### Table of mean nearest-neighbour distance, minimum optical phonon frequency, maximum zone-centre phonon frequency without LO shift and density for crystals of four elements

CP2K calculations with PBE+D3 gave the mean nearest-neighbour distance, minimum optical phonon frequency, maximum zone-centre phonon frequency without LO shift and density of the 9 crystals of four elements in the table.

| crystal | mean nearest-neighbour distance (Å) | min. optical phonon at Γ (cm⁻¹) | max. phonon at Γ, no LO shift (cm⁻¹) | density (g/cm³) |
|---|---|---|---|---|
| ZnHgTeSe (R3m) | 2.61 | -45.5 | 175 | 6.75 |
| Sr2Zn4InTl (R-3m) | 3.09 | 47.5 | 151 | 6.74 |
| CsPbIBr2 (P4/mmm) | 3.27 | 15.1 | 83 | 4.61 |
| Al4TeSeS2 (P3m1) | 2.45 | 22.8 | 466 | 3.16 |
| KCuAgI3 (Pmm2) | 2.89 | 21.9 | 147 | 4.78 |
| AlBPN (P-6m2) | 1.82 | 50.1 | 1025 | 2.32 |
| SrPbPI (Pmm2) | 2.89 | -26.6 | 271 | 4.24 |
| Cd2Hg2SeS3 (P3m1) | 2.57 | 19.9 | 281 | 6.24 |
| AlIn3SbAs3 (P3m1) | 2.65 | 31.0 | 298 | 5.09 |

In this table, a larger mean nearest-neighbour distance usually comes with a lower maximum zone-centre phonon frequency without LO shift. Not every pair fits. Although the mean nearest-neighbour distance of Sr2Zn4InTl is larger than that of KCuAgI3 (3.09 Å, 2.89 Å), its maximum zone-centre phonon frequency without LO shift, 151 cm⁻¹, is higher than the 147 cm⁻¹ of KCuAgI3. The mean nearest-neighbour distance ranges from 1.82 Å for AlBPN to 3.27 Å for CsPbIBr2.

Where a frequency in the table is negative, it is imaginary, and the structure is not stable in this arrangement.